On the Fermi velocity and mean nearest-neighbour distance of crystals that contain antimony

In the table that follows, 8 crystals that contain antimony are listed together with their Fermi velocity and mean nearest-neighbour distance, as calculated with optB88-vdW in SIESTA.

| crystal | mean Fermi velocity (×10⁵ m/s) | mean nearest-neighbour distance (Å) |
|---|---|---|
| NbSbF (R3m) | 4.8 | 2.51 |
| SnSb (I-4m2) | 9.7 | 3.17 |
| TiNiSb (half-Heusler) | 2.2 | 2.58 |
| ScSb (rock salt) | 6.3 | 2.94 |
| InSb (P4/mmm) | 8.9 | 3.40 |
| NaSb (P4/mmm) | 11.1 | 3.32 |
| NbSbCl (R3m) | 4.0 | 2.70 |
| Mn2SbBr (P3m1) | 1.4 | 2.64 |

The highest Fermi velocity in the table is found for NaSb (11.1 ×10⁵ m/s), and the lowest Fermi velocity for Mn2SbBr (1.4 ×10⁵ m/s). The Fermi velocity and the mean nearest-neighbour distance are broadly related in the same sense, a higher Fermi velocity usually going with a larger mean nearest-neighbour distance. The tendency does not hold for NbSbF and Mn2SbBr. Here NbSbF has the higher Fermi velocity (4.8 ×10⁵ m/s, against 1.4 ×10⁵ m/s for Mn2SbBr), but its mean nearest-neighbour distance, 2.51 Å, is smaller than the 2.64 Å found for Mn2SbBr.